The table below lists the volume per atom and density of 7 crystals of four elements, calculated with PBEsol in Quantum ESPRESSO. The mean atomic mass is obtained from the formula of each compound and is therefore not an outcome of the calculations.

| crystal | structure | volume per atom (Å³) | mean atomic mass (u) | density (g/cm³) |
|---|---|---|---|---|
| HfTa2WC4 | R3m | 11.02 | 96.5 | 14.545 |
| Fe3Co3Pb2C2 | Pmmm | 11.49 | 78.3 | 11.310 |
| SrLa2FeO6 | R-3 | 13.59 | 51.7 | 6.320 |
| GaCuSiSe4 | Ama2 | 22.58 | 68.2 | 5.013 |
| La4TiAs4C | P-6m2 | 31.21 | 91.5 | 4.869 |
| BaZrAl2O6 | P2_1/c | 13.62 | 37.9 | 4.614 |
| Al3GaAs3P | R3m | 22.17 | 50.8 | 3.805 |

In general, the density is higher where the mean atomic mass is higher. A counterexample is provided by La4TiAs4C and SrLa2FeO6. The former has the higher mean atomic mass, 91.5 u as opposed to 51.7 u, but the lower density, 4.869 g/cm³ as opposed to 6.320 g/cm³. La4TiAs4C is less dense than SrLa2FeO6 even though its atoms are heavier. The reason is that they take up more room, with a volume per atom of 31.21 Å³ against 13.59 Å³.